Density, formation energy and mean nearest-neighbour distance of crystals that contain gallium

For this table we took 14 crystals that contain gallium and ran PBEsol calculations in VASP to get their density, formation energy and mean nearest-neighbour distance. Mean atomic mass was taken straight from the formula rather than from the calculations.

```
crystal        structure  density (g/cm³)  mean atomic mass (u)  formation energy (eV/atom)  mean nearest-neighbour distance (Å)
GaIn5Bi6           P-4m2              9.2                 158.1                     -0.0066                               3.0877
Sc2NbVGa4Sb4        C222              7.3                  83.3                     -0.3074                               2.7477
LaGaIn             P-6m2              7.0                 107.8                     -0.5866                               2.8706
Al2Ga2Bi2O9         Pbam              6.8                  50.4                     -2.1524                               1.8979
Ga5Te3S2          I4/mmm              6.0                  79.6                     -0.2667                               2.6404
KGa2AuTe4            I-4              5.8                 110.7                     -0.2926                               2.7258
GaFeO3               R3c              5.8                  34.7                     -1.5143                               1.9329
Ga2CdO4               Cc              5.6                  45.1                     -1.6165                               1.8918
Al2Ga4As5N            Pm              4.9                  60.1                     -0.3377                               2.2676
LiMgGa2Ge2          P3m1              4.9                  52.7                     -0.1668                               2.6753
Ga3B3AsN5             Cm              4.8                  32.2                     -0.3517                               1.6425
Ga5InP6               Cm              4.3                  54.1                     -0.3485                               2.3636
Mg6ScAl2GaO12         Pm              3.4                  23.0                     -2.7053                               1.9461
Mg14AlGa            Amm2              2.1                  27.3                     -0.0081                               3.0613
```

When we lined up formation energy against mean nearest-neighbour distance, the crystals with a higher formation energy mostly had a larger mean nearest-neighbour distance too, though not in every case. Ga5Te3S2 and LaGaIn were among the cases that broke the trend. With -0.2667 eV/atom, Ga5Te3S2 had a formation energy that was higher than the -0.5866 eV/atom of LaGaIn, and still its mean nearest-neighbour distance of 2.6404 Å was smaller than the 2.8706 Å of LaGaIn.